A comparison of distance to the site's neighbours and change in volume per atom across point defects in crystals that contain cadmium

This section turns to 8 point defects in crystals that contain cadmium, whose distance to the site's neighbours and change in volume per atom were computed with PBE as implemented in Quantum ESPRESSO and are listed in the table that follows.

```
crystal    crystal structure                                                                defect  mean distance to neighbours (Å)  change in volume (%)
SrCd               CsCl type                                                              12.5% Zr                            3.145                  -6.0
Cd3Hg2Te5                R3m                                                              11.1% Ga                            2.770                  -0.3
ZnCdTeSe                P3m1                                            Bi-doped, cell of 36 atoms                            2.734                   0.2
ZnCd5Se5S                 Cm                                                                20% Au                            2.596                  -2.1
CdO                rock salt                                             F-doped, cell of 32 atoms                            2.484                   1.3
CdHgSeS                  R3m                                                                25% Cu                            2.400                  -5.0
Cd2SeS                  P3m1  Cu-doped, −2.4% biaxial strain in the (0001) plane, cell of 36 atoms                            2.396                  -0.9
ZnCdO2                  P3m1                                                               12.5% N                            2.060                  -0.4
```

Of all the crystals listed, SrCd with 12.5% Zr shows the largest distance to the site's neighbours (3.145 Å), while the smallest distance to the site's neighbours belongs to ZnCdO2 with 12.5% N (2.060 Å). For the crystals considered here, knowing the distance to the site's neighbours says little about the change in volume per atom, as no consistent relation between them can be seen. A close match in distance to the site's neighbours does not guarantee a similar change in volume per atom: CdHgSeS with 25% Cu and Cu-doped Cd2SeS, with 2.400 Å and 2.396 Å, have a change in volume per atom of -5.0 % and -0.9 % respectively.